We calculated the mean nearest-neighbour distance and formation energy of 8 crystals that contain tantalum with PET-MAD-S 1.6, using UPET. The results are collected in the table.

```
crystal,structure,mean nearest-neighbour distance (Å),formation energy (eV/atom)
TaNbV2Si4,Pmmm,2.538,-0.2393
TaNbSi2,R-3m,2.553,-0.1733
Ta2GeSn,P3m1,2.676,0.5528
Ta4Ru3Os,C2,2.689,-0.3260
Ti3Ta2Al11,P4mm,2.759,-0.3832
TaW2,I4/mmm,2.763,-0.0841
TaAl5,P6_322,2.784,-0.2056
BaLu2Ta,P-6m2,3.145,0.4393
```

The mean nearest-neighbour distance did not follow the formation energy in any clear way here. At the top of the range for formation energy was Ta2GeSn with 0.5528 eV/atom. At the bottom was Ti3Ta2Al11 with −0.3832 eV/atom.